## Results for crystals that contain gallium: volume per atom and band gap

Below are volume per atom and band gap for 8 crystals that contain gallium, as obtained from calculations with r2SCAN in the unnamed plane-wave code. Unlike the other columns, the mean atomic mass does not come from the calculations but from the formula.

| crystal | volume per atom (Å³) | mean atomic mass (u) | band gap (eV) |
|---|---|---|---|
| LaAl2GaO6 (R3) | 10.4 | 35.86 | 4.746 |
| Al2Ga2As3P (Fmm2) | 22.2 | 56.14 | 1.614 |
| Sc3Ga2N5 (R-3m) | 10.6 | 34.43 | 1.330 |
| GaAuSnS4 (I-4) | 23.7 | 73.38 | 1.266 |
| GaCu4AsO8 (I-4m2) | 10.9 | 37.63 | 0.720 |
| AlGaIn4As6 (Cm) | 26.4 | 83.79 | 0.504 |
| SrGa2Au3 (P6/mmm) | 20.6 | 136.33 | 0.000 |
| ZnGaAu (P-62m) | 16.7 | 110.69 | 0.000 |

Averaged over the 3 entries that contain aluminium, the band gap is 2.288 eV, compared with 0.663 eV for the rest. Crystals with a larger band gap tend to have a lower mean atomic mass. The tendency does not hold for LaAl2GaO6 compared with Sc3Ga2N5. With band gap values of 4.746 eV and 1.330 eV, their mean atomic masses are 35.86 u and 34.43 u, so the mean atomic mass of LaAl2GaO6 is higher.